This table covers 9 crystals of four elements. Listed are transverse speed of sound, maximum zone-centre phonon frequency without LO shift and minimum optical phonon frequency, calculated at the PET-OMat-S level with UPET 0.3.1.

| crystal | structure | transverse speed of sound (km/s) | max. phonon at Γ, no LO shift (cm⁻¹) | min. optical phonon at Γ (cm⁻¹) |
|---|---|---|---|---|
| Al8Ni5Cu2Ru | Cmmm | 3.3 | 380 | 46.2 |
| Cr4CdCoO8 | F-43m | 3.7 | 687 | 144.1 |
| MnGaPtRu | F-43m | 2.5 | 222 | 149.2 |
| MnCr3AlGa | P4mm | 3.8 | 367 | 136.2 |
| Mn2FeNi4Pt | Pmm2 | 2.7 | 280 | 115.2 |
| V3Ga2WC2 | P3m1 | 3.7 | 673 | 85.7 |
| CuGe2Te2Se | Imm2 | 1.6 | 220 | 43.3 |
| Ti2TaVO8 | Pmmm | 3.9 | 771 | −207.8 |
| AlInCoCu | P4mm | 2.5 | 303 | 101.2 |

Ti2TaVO8 has the highest transverse speed of sound, 3.9 km/s, and CuGe2Te2Se the lowest, 1.6 km/s. Maximum zone-centre phonon frequency without LO shift and transverse speed of sound tend to rise together: where maximum zone-centre phonon frequency without LO shift is higher, transverse speed of sound is usually higher. Cr4CdCoO8 and MnCr3AlGa do not fit this pattern. Maximum zone-centre phonon frequency without LO shift is higher for Cr4CdCoO8 (687 cm⁻¹ against 367 cm⁻¹), while its transverse speed of sound is lower (3.7 km/s against 3.8 km/s). The table lists imaginary phonon frequencies as negative values. Any such value indicates that the structure, as given, is not stable.